# Distance to the site's neighbours and density of states near the Fermi level of point defects in crystals that contain antimony

For 12 point defects in crystals that contain antimony we calculated distance to the site's neighbours and density of states near the Fermi level with LDA, using CP2K, and collected the results in the table.

<table>
<tr><th>crystal</th><th>crystal structure</th><th>defect</th><th>mean distance to neighbours (Å)</th><th>DOS within 0.4 eV of the Fermi level (states/eV per atom)</th></tr>
<tr><td>GeSb2Te2Se2</td><td>R-3m</td><td>Br-doped, cell of 28 atoms</td><td>3.11</td><td>0.43</td></tr>
<tr><td>GaGe2SbTe5</td><td>P3m1</td><td>25% In</td><td>2.98</td><td>0.31</td></tr>
<tr><td>Mo3Sb7</td><td>Im-3m</td><td>3.57% Sn</td><td>2.94</td><td>0.85</td></tr>
<tr><td>Ga2In3Sb4As</td><td>R3m</td><td>16.7% Pb</td><td>2.90</td><td>0.18</td></tr>
<tr><td>Ti2SbP</td><td>P6_3/mmc</td><td>12.5% Cd</td><td>2.86</td><td>0.53</td></tr>
<tr><td>Sb2AsS2</td><td>C2/m</td><td>Te-doped, cell of 30 atoms</td><td>2.81</td><td>0.11</td></tr>
<tr><td>Zr2CuSb3</td><td>P-4m2</td><td>As-doped, cell of 24 atoms</td><td>2.76</td><td>0.54</td></tr>
<tr><td>NiCuSb2</td><td>P-3m1</td><td>25% Al</td><td>2.69</td><td>0.40</td></tr>
<tr><td>Ga2InSb2As</td><td>P3m1</td><td>Sn-doped, cell of 24 atoms</td><td>2.67</td><td>0.12</td></tr>
<tr><td>AlInSbAs</td><td>R3m</td><td>14.3% Si</td><td>2.66</td><td>0.43</td></tr>
<tr><td>Sb</td><td>R-3m</td><td>Co-doped, cell of 32 atoms</td><td>2.62</td><td>0.39</td></tr>
<tr><td>Ga3Sb2P</td><td>P3m1</td><td>16.7% Ge</td><td>2.54</td><td>0.23</td></tr>
</table>

We see no clear relation between the density of states near the Fermi level and the distance to the site's neighbours here. The distance to the site's neighbours ranges from 2.54 Å for Ga3Sb2P with 16.7% Ge up to 3.11 Å for Br-doped GeSb2Te2Se2.